## Calculated Fermi velocity and mean nearest-neighbour distance across crystals with the Heusler structure that contain tin

Using rSCAN in VASP, we calculated the Fermi velocity and mean nearest-neighbour distance of 8 crystals with the Heusler structure that contain tin, and the results are listed below. Unlike the other columns, the mean atomic mass comes straight from the formula rather than from the calculations.

```
crystal  mean Fermi velocity (×10⁵ m/s)  mean atomic mass (u)  mean nearest-neighbour distance (Å)
CoNi2Sn                           1.950                 73.76                                2.550
CoAu2Sn                           5.116                142.90                                2.838
MnCo2Sn                           5.159                 72.88                                2.573
Ni2PdSn                           6.026                 85.63                                2.612
NiAu2Sn                           6.491                142.84                                2.797
Ni2CuSn                           6.609                 74.91                                2.561
Ni2AuSn                           7.099                108.27                                2.655
Au2PdSn                           8.094                154.77                                2.858
```

The largest mean nearest-neighbour distance in the table belongs to Au2PdSn (2.858 Å). The smallest mean nearest-neighbour distance belongs to CoNi2Sn (2.550 Å). A higher mean atomic mass mostly comes with a larger mean nearest-neighbour distance in this table, though not in every case. Exceptions exist. For CoNi2Sn, the mean atomic mass is 73.76 u and the mean nearest-neighbour distance 2.550 Å, for MnCo2Sn they are 72.88 u and 2.573 Å, so the mean atomic mass of CoNi2Sn is higher while its mean nearest-neighbour distance is smaller.